The table lists the effective electron mass, lattice parameter b, band gap and lattice parameter a of 9 crystals of space group P1 that contain oxygen. All values were calculated with LDA in VASP.

```
crystal,electron mass (mₑ),b (Å),band gap (eV),a (Å)
CsZnBAsPO8,0.6,7.77,4.0,7.50
Cs2Zn2B2As3PO16,0.6,7.89,3.8,7.47
Cs2Zn2B2AsP3O16,0.7,7.78,4.4,7.42
Zr3HfTe2S2O4,0.9,5.82,1.4,5.78
ZrHf3Te2S2O4,0.7,5.76,1.6,5.75
Li4TeSeO6,1.0,5.34,3.1,5.21
Zr2HfTiO8,2.3,5.09,2.8,5.00
ZrHfW2O10,1.2,5.53,2.1,4.81
Li4Si3GeO10,0.6,5.78,4.6,4.77
```

A larger lattice parameter b usually goes with a larger lattice parameter a in this table. The trend fails for Li4Si3GeO10 against Li4TeSeO6. Lattice parameter b: 5.78 Å and 5.34 Å. Lattice parameter a: 4.77 Å and 5.21 Å. The lattice parameter a of Li4Si3GeO10 is smaller despite the larger lattice parameter b. The 3 crystals that contain boron have a mean lattice parameter a of 7.46 Å. The rest average 5.22 Å. The lattice parameter a is largest for CsZnBAsPO8 and smallest for Li4Si3GeO10. The two values are 7.50 Å and 4.77 Å.